Calculated minimum direct gaps of crystals of space group Pm that contain oxygen

The following entries cover 7 crystals of space group Pm that contain oxygen. Their minimum direct gaps are calculated values, obtained with HSE06 in the unnamed code. All structures used here had first been relaxed with PBEsol. Mean atomic masses are derived from the formulae, not from the calculations.

| crystal | mean atomic mass (u) | minimum direct gap (eV) |
|---|---|---|
| HfSi2GeO8 | 36.3 | 5.798 |
| Zr2HfGeO8 | 46.8 | 5.738 |
| HfTi2GeO8 | 39.6 | 5.244 |
| Hf2TiGeO8 | 50.5 | 5.027 |
| TaNbO5 | 50.6 | 3.786 |
| Ta3VO10 | 53.8 | 3.078 |
| WSnO5 | 54.6 | 2.368 |

Of the crystals listed, HfSi2GeO8 has the largest minimum direct gap, at 5.798 eV, and WSnO5 the smallest, at 2.368 eV. Crystals with a higher mean atomic mass tend to have a smaller minimum direct gap, although the relation is not strict. One exception is Zr2HfGeO8: its mean atomic mass of 46.8 u is higher than the 39.6 u of HfTi2GeO8, but its minimum direct gap, 5.738 eV, is larger than that of HfTi2GeO8, 5.244 eV. Crystals that contain germanium, 4 in number, show a mean minimum direct gap of 5.452 eV, compared with 3.077 eV for the rest.